The ionisation energy and band gap shown here for 7 films that contain potassium come from PBEsol calculations run in GPAW.

| crystal | crystal structure | film | ionisation energy (eV) | band gap (eV) |
|---|---|---|---|---|
| KIO3(100) | P2_1/m | 8.3 Å | 6.3 | 3.5 |
| Rb2K3Cl5(010) | C2/m | 5.3 Å | 5.6 | 4.3 |
| KCl(110) | CsCl type | 15.9 Å | 5.6 | 4.4 |
| CsKMnH6(110) | F-43m | 6.0 Å | 5.0 | 2.3 |
| KC(100) | Immm | 7.0 Å | 3.9 | 2.9 |
| K4HgP2(11-20) | R-3m | 8.4 Å | 2.8 | 0.4 |
| K3Sb(110) | Fm-3m | 11.9 Å | 2.7 | 0.4 |

As a rule, a higher ionisation energy goes with a larger band gap in this table, though not in every case. Against the tendency, KIO3(100) has a higher ionisation energy than KCl(110) (6.3 eV against 5.6 eV) and still a band gap that is smaller, 3.5 eV against 4.4 eV. With 6.3 eV, KIO3(100) has the highest ionisation energy listed, while K3Sb(110) has the lowest at 2.7 eV.